We calculated the minimum direct gaps for 8 crystals of space group I-42m using HSE06@PBE in GPAW, and the results are gathered in the table. Structures were relaxed with PBEsol first, and the properties were then calculated on those fixed structures with a different method. Unlike the other columns, the mean atomic mass comes from the formula alone and needs no calculation. Not every crystal here has been made, and these calculations cannot tell which ones can be. Some exist only on paper.

| crystal | mean atomic mass (u) | minimum direct gap (eV) |
|---|---|---|
| BaCaHf2O6 | 63.04 | 5.942 |
| Si3Ge4Sn | 61.69 | 1.038 |
| NaLaSn2O6 | 49.53 | 3.667 |
| Zr3GeO8 | 39.52 | 6.251 |
| NaLaGe2O6 | 40.32 | 2.799 |
| CaLi2GeO4 | 23.82 | 6.189 |
| NaLaPb2O6 | 67.23 | 0.812 |
| BeCd3O4 | 51.28 | 1.733 |

By and large, the mean atomic mass and the minimum direct gap move in opposite directions here: where the mean atomic mass is higher, the minimum direct gap is usually smaller. The trend does not hold for BaCaHf2O6 compared with NaLaGe2O6. Although BaCaHf2O6 has the higher mean atomic mass, 63.04 u against 40.32 u, its minimum direct gap of 5.942 eV is larger than the 2.799 eV of NaLaGe2O6.

The series NaLaGe2O6 2.799 eV, NaLaSn2O6 3.667 eV, NaLaPb2O6 0.812 eV replaces one element by the next one down its group each time. The minimum direct gap does not change in one direction throughout. The minimum direct gap spans a range from 0.812 eV for NaLaPb2O6 up to 6.251 eV for Zr3GeO8, which mark the smallest and largest values in the set.